We use CP2K 2026.2 to calculate, with LDA, the ionisation energy, electron affinity and minimum direct gap of 8 films that contain oxygen. The table collects the results. r2SCAN supplies the relaxed structures on which these calculations rest.

```
crystal           crystal structure    film  ionisation energy (eV)  electron affinity (eV)  minimum direct gap (eV)
La2ZnNiO6(11-20)                R-3   8.2 Å                    6.32                    5.91                     0.44
ZnO(110)                zinc blende   9.7 Å                    6.28                    5.16                     1.12
V2O5(010)                      Pmmn  17.4 Å                    6.89                    6.01                     1.38
LaSO(110)                      Cmce  10.7 Å                    3.72                    2.03                     1.85
ZnSnO3(0001)                    R-3   9.4 Å                    7.24                    5.28                     2.00
ScInO3(0001)                    R-3   4.8 Å                    5.80                    3.69                     2.11
NaIO4(001)                   I4_1/a   5.7 Å                    8.33                    5.61                     2.72
La2SO2(10-11)                 P-3m1  12.4 Å                    5.01                    2.32                     2.97
```

The electron affinity and the ionisation energy mostly go up together in this table. La2ZnNiO6(11-20) and ZnSnO3(0001) break the tendency. The electron affinity is larger for La2ZnNiO6(11-20) (5.91 eV, against 5.28 eV), while the ionisation energy is lower for La2ZnNiO6(11-20) (6.32 eV, against 7.24 eV). NaIO4(001) has the highest ionisation energy in the table, 8.33 eV, and LaSO(110) has the lowest ionisation energy, 3.72 eV.